Calculations with PBEsol in VASP 6.6.1 gave the longitudinal speed of sound and Debye temperature shown here. The set covers 9 crystals of space group Pm-3m that contain bromine.

\begin{tabular}{lrr}
\hline
crystal & longitudinal speed of sound (km/s) & elastic Debye temperature (K) \\
\hline
Rb4IBr3 & 2.49 & 129.46 \\
Cs3LiBr4 & 2.50 & 126.30 \\
Rb3AgBr4 & 2.66 & 140.70 \\
Na4I3Br & 2.91 & 171.55 \\
K3NaBr4 & 3.13 & 179.45 \\
Rb4BrF3 & 3.15 & 189.48 \\
Li4IBr3 & 3.63 & 254.44 \\
Na4Br3F & 3.68 & 241.90 \\
NaLi3Br4 & 3.74 & 258.42 \\
\hline
\end{tabular}

Of all entries, NaLi3Br4 shows the highest longitudinal speed of sound, 3.74 km/s. At the other end is Rb4IBr3, with 2.49 km/s. In most cases, where the longitudinal speed of sound is higher, the Debye temperature is higher. Cs3LiBr4 goes against this. Its longitudinal speed of sound is higher than that of Rb4IBr3 (2.50 km/s against 2.49 km/s). Yet its Debye temperature is lower (126.30 K against 129.46 K). Among the 3 crystals that contain rubidium, the mean longitudinal speed of sound is 2.77 km/s. Among the others it is 3.27 km/s.